We calculated the band gap and effective electron mass of 7 crystals of space group P2_1/c with PBE, using VASP, and list them in the table.

<table>
<tr><th>crystal</th><th>band gap (eV)</th><th>electron mass (mₑ)</th></tr>
<tr><td>Ca2Bi2O5</td><td>2.074</td><td>0.880</td></tr>
<tr><td>Sr2Bi2O5</td><td>2.213</td><td>1.046</td></tr>
<tr><td>MgBeTe4</td><td>0.535</td><td>0.318</td></tr>
<tr><td>Ba2Bi2O5</td><td>2.130</td><td>0.673</td></tr>
<tr><td>La2Te2BrCl</td><td>0.801</td><td>0.551</td></tr>
<tr><td>CdP2</td><td>0.499</td><td>0.212</td></tr>
<tr><td>Sr2ZrHfO6</td><td>3.841</td><td>0.693</td></tr>
</table>

The band gap and the effective electron mass largely go together: a larger band gap usually comes with a larger effective electron mass. Ba2Bi2O5 and Ca2Bi2O5 provide a counterexample. The band gap of Ba2Bi2O5 is larger (2.130 eV against 2.074 eV), but the effective electron mass of Ba2Bi2O5 is smaller (0.673 mₑ against 0.880 mₑ).